Table of heat capacity at 300 K and Poisson's ratio for crystals of space group Pm-3m that contain tin

For 9 crystals of space group Pm-3m that contain tin, the table shows the heat capacity at 300 K and Poisson's ratio. These were obtained from PET-OMAD-S calculations in UPET 0.3.1.

| crystal | isobaric heat capacity at 300 K (J/(K·mol of atoms)) | Poisson's ratio |
|---|---|---|
| Sn3PbTe4 | 25.7 | 0.2837 |
| Sr3SnO | 24.4 | 0.2003 |
| Mg8GeSn3 | 24.0 | 0.2403 |
| Mg8Ge3Sn | 23.9 | 0.2268 |
| Mg8SiSn3 | 23.8 | 0.2340 |
| Mg8Si3Sn | 23.3 | 0.2136 |
| Y3SnC | 22.9 | 0.1915 |
| Sc3SnB | 22.0 | 0.1797 |
| Sc3SnC | 21.7 | 0.1831 |

The Poisson's ratio is highest for Sn3PbTe4, with 0.2837. It is lowest for Sc3SnB, with 0.1797. As a tendency, the Poisson's ratio is higher in crystals whose heat capacity at 300 K is higher. This does not hold for every pair. Sr3SnO does not fit the pattern when set beside Mg8SiSn3. Its heat capacity at 300 K is higher (24.4 J/(K·mol of atoms) against 23.8 J/(K·mol of atoms)). Its Poisson's ratio is lower (0.2003 against 0.2340).